The table below lists the minimum optical phonon frequency, maximum zone-centre phonon frequency without LO shift and lattice parameter a of 10 crystals of space group I-42d, all calculated with PET-OMAD-S+D3(BJ) in UPET.

| crystal | min. optical phonon at Γ (cm⁻¹) | max. phonon at Γ, no LO shift (cm⁻¹) | a (Å) |
|---|---|---|---|
| MgGeN2 | 246 | 745 | 4.671 |
| Be2SeS | 154 | 644 | 4.935 |
| Zr2SiN4 | 130 | 850 | 7.193 |
| Hf2SiN4 | 98 | 857 | 7.155 |
| ZnGeP2 | 89 | 400 | 5.376 |
| BeSnAs2 | 70 | 560 | 5.521 |
| ZnGeAs2 | 63 | 277 | 5.602 |
| GaAlSb2 | 56 | 329 | 6.063 |
| GaCuSe2 | 55 | 254 | 5.514 |
| CdSiAs2 | 39 | 394 | 5.823 |

Hf2SiN4 has the highest maximum zone-centre phonon frequency without LO shift here, 857 cm⁻¹, while GaCuSe2 has the lowest maximum zone-centre phonon frequency without LO shift, 254 cm⁻¹. The minimum optical phonon frequency and the maximum zone-centre phonon frequency without LO shift mostly rise together here.

MgGeN2 and Hf2SiN4 go against this. Although MgGeN2 has the higher minimum optical phonon frequency of the two, 246 cm⁻¹ against 98 cm⁻¹, its maximum zone-centre phonon frequency without LO shift is lower, 745 cm⁻¹ against 857 cm⁻¹. Among the crystals that contain nitrogen, 3 in all, the mean maximum zone-centre phonon frequency without LO shift is 817 cm⁻¹, while the remaining crystals average 408 cm⁻¹.